**Computed density and volume per atom for crystals of space group Pm that contain germanium**

The table lists the density and volume per atom of 8 crystals of space group Pm that contain germanium, calculated with PBE in Quantum ESPRESSO. Densities obtained with PBE are usually slightly low, because the volumes come out slightly larger than measured.

| crystal | density (g/cm³) | volume per atom (Å³) |
|---|---|---|
| PdPt3Ge4 | 12.17 | 16.8 |
| PdPt3Si3Ge | 11.26 | 15.6 |
| NiPtSiGe | 10.11 | 14.6 |
| Ni2Pt2Si3Ge | 9.74 | 14.2 |
| Hf2Ni2Si3Ge | 8.47 | 15.5 |
| HfTiCo3Si3Ge | 7.59 | 13.6 |
| InGe4BiSb2Te10 | 5.96 | 33.0 |
| Si16Ge2SnPb | 3.43 | 22.3 |

Compared across the table, volume per atom and density follow no evident pattern. In g/cm³, density is 1.6605 times the mean atomic mass in u divided by the volume per atom in Å³. The 4 crystals that contain platinum have a mean density of 10.82 g/cm³, the others one of 6.36 g/cm³. The density is highest for PdPt3Ge4, at 12.17 g/cm³, and lowest for Si16Ge2SnPb, at 3.43 g/cm³.